### Point defects in crystals that contain indium: distance to the site's neighbours and change in volume per atom

Using VASP and r2SCAN, the distance to the site's neighbours and change in volume per atom were calculated for 15 point defects in crystals that contain indium. The results are tabulated below.

| crystal | crystal structure | defect | mean distance to neighbours (Å) | change in volume (%) |
|---|---|---|---|---|
| In4SbAs2N | Pmm2 | 25% C | 2.20 | −6.626 |
| Nb2InC | P6_3/mmc | B-doped, cell of 32 atoms | 2.22 | 0.483 |
| ScAl2In2N5 | R3m | 16.7% Cd | 2.28 | 2.823 |
| Sc3In2N5 | C2/m | C-doped, cell of 30 atoms | 2.29 | 0.821 |
| Al2Ga3InP6 | Pmm2 | 16.7% S | 2.38 | 0.274 |
| GaIn3P4 | R3m | Cd-doped, cell of 32 atoms | 2.53 | −0.247 |
| Y3Sc2InN6 | P2/m | Sr-doped, cell of 24 atoms | 2.54 | 3.969 |
| AlInAs2 | P-3m1 | Be-doped, cell of 36 atoms | 2.59 | −0.920 |
| Al2In4Sb3P3 | P3m1 | Si-doped, cell of 36 atoms | 2.64 | 0.131 |
| Al2In2SbAs2P | Pm | 12.5% Mg | 2.67 | −0.788 |
| In2AsP | Pmn2_1 | Sb-doped, cell of 32 atoms | 2.77 | 1.359 |
| In3Au4Sn3 | P3m1 | 25% Pt | 2.78 | −2.687 |
| InAg2BiS4 | Pmn2_1 | 6.25% Cl | 2.86 | −0.002 |
| In5Sb2P3 | Imm2 | Te-doped, cell of 30 atoms | 2.92 | 3.377 |
| InSb | zinc blende | Y-doped, cell of 32 atoms | 2.98 | 1.155 |

In this set of crystals, the change in volume per atom shows no clear dependence on the distance to the site's neighbours. Averaged over the 4 crystals that contain nitrogen, the distance to the site's neighbours is 2.33 Å. The remaining crystals average 2.67 Å.